Crystals of space group P-3m1: minimum direct gap, refractive index, volume per atom and density

Calculated values (PBE+D3(BJ), the unnamed code) of the minimum direct gap, refractive index, volume per atom and density are tabulated for 7 crystals of space group P-3m1.

```
crystal  minimum direct gap (eV)  long-wavelength refractive index  volume per atom (Å³)  density (g/cm³)
CaPb3I8                     2.78                             2.357                 41.31            5.617
Sn2SeS3                     1.23                             3.010                 23.35            4.890
Al2SeS                      2.36                             2.522                 22.96            2.983
ZrHf2S6                     1.44                             3.065                 21.71            5.444
WMoSe4                      1.32                             3.699                 19.79            8.329
WMoS4                       1.53                             3.493                 17.37            6.500
CdH2O2                      2.06                             1.881                 10.01            4.856
```

A tendency is seen for the density to be higher in crystals whose refractive index is higher. Sn2SeS3 and CaPb3I8 run against this. Sn2SeS3 has the higher refractive index (3.010 against 2.357), but its density, 4.890 g/cm³, is lower than the 5.617 g/cm³ of CaPb3I8. Refractive index: maximum for WMoSe4 (3.699), minimum for CdH2O2 (1.881).